Band gap, electron affinity and ionisation energy of 9 films with (100) faces that contain sulfur, from LDA calculations in GPAW 26.7.0. Crystal structures relaxed with r2SCAN before these calculations.

```
crystal	crystal structure	film	band gap (eV)	electron affinity (eV)	ionisation energy (eV)
SnPbTeS(100)	Pmmn	8.7 Å	0.46	4.02	4.5
Pb2SeS(100)	P4/nmm	8.6 Å	1.04	3.75	4.8
NaHS(100)	P2_1/m	11.3 Å	2.68	2.45	5.1
BPS4(100)	I-4	13.2 Å	2.06	3.28	5.3
Zn3TeSeS(100)	Imm2	4.0 Å	2.03	3.44	5.5
CdHg4S5(100)	Imm2	4.2 Å	1.41	4.42	5.8
ZrSO(100)	P4/nmm	9.0 Å	1.57	4.68	6.2
GaInS3(100)	C2/m	8.0 Å	1.30	5.42	6.7
Li2SO4(100)	P2_1/c	8.1 Å	5.90	1.49	7.4
```

- Band gap tends to fall as electron affinity rises in this table.
- Against the trend, ZrSO(100) has a larger electron affinity than Pb2SeS(100), 4.68 eV against 3.75 eV, while its band gap of 1.57 eV is larger than the 1.04 eV of Pb2SeS(100).
- Of all entries, Li2SO4(100) has the largest band gap and SnPbTeS(100) the smallest band gap, with 5.90 eV and 0.46 eV.